### Lattice parameter a, basal-plane Drude plasma energy and density of crystals of the CdI2 type that contain silicon: calculated values

Calculations with PBEsol in the unnamed code gave the lattice parameter a, basal-plane Drude plasma energy and density for 6 crystals of the CdI2 type that contain silicon, which are tabulated below. The column for mean atomic mass followed from the composition alone and did not depend on the calculations.

```
crystal,a (Å),basal-plane Drude plasma energy (eV),mean atomic mass (u),density (g/cm³)
BaSi2,4.036,4.36,64.5,4.38
SrSi2,3.958,3.73,47.9,3.50
CaSi2,3.866,3.65,32.1,2.55
CdSi2,3.704,6.67,56.2,4.86
Nb2Si,3.340,5.76,71.3,6.87
Ta2Si,3.290,4.84,130.0,12.58
```

The extremes of the basal-plane Drude plasma energy were 6.67 eV for CdSi2 and 3.65 eV for CaSi2. The data showed a general tendency for the basal-plane Drude plasma energy to be higher where the density was higher. One deviation concerned Ta2Si and CdSi2. Although Ta2Si had the higher density, with 12.58 g/cm³ against 4.86 g/cm³, its basal-plane Drude plasma energy (4.84 eV) was lower than that of CdSi2 (6.67 eV). Replacing one element by the next heavier member of its group increased the basal-plane Drude plasma energy at each step: CaSi2 3.65 eV, SrSi2 3.73 eV, BaSi2 4.36 eV.